For 10 crystals of space group R-3m, the following table gives the effective electron mass, minimum optical phonon frequency and maximum zone-centre phonon frequency without LO shift as calculated with LDA in GPAW 26.7.0.

```
crystal	electron mass (mₑ)	min. optical phonon at Γ (cm⁻¹)	max. phonon at Γ, no LO shift (cm⁻¹)
BaSnS2	0.259	41.3	235.93
CsBiS2	0.220	45.9	253.84
Ba2PI	0.397	63.1	211.26
SiGe	0.200	74.1	474.22
K2ICl	0.363	81.6	150.77
RbScSe2	0.556	82.1	275.83
KScTe2	0.534	97.2	243.08
LiAlSe2	0.406	111.2	413.53
AlAuO2	0.580	118.5	716.98
LiAlS2	0.504	198.1	474.10
```

The effective electron mass ranges from 0.200 mₑ for SiGe to 0.580 mₑ for AlAuO2. On the whole, the effective electron mass rises with the minimum optical phonon frequency, with some exceptions. SiGe and BaSnS2 go against this tendency: SiGe has the higher minimum optical phonon frequency (74.1 cm⁻¹ against 41.3 cm⁻¹), yet its effective electron mass is smaller (0.200 mₑ against 0.259 mₑ). The same happens for LiAlSe2 and RbScSe2. Here LiAlSe2 has the higher minimum optical phonon frequency of the two, 111.2 cm⁻¹ against 82.1 cm⁻¹ for RbScSe2, and yet its effective electron mass is smaller, at 0.406 mₑ compared with 0.556 mₑ.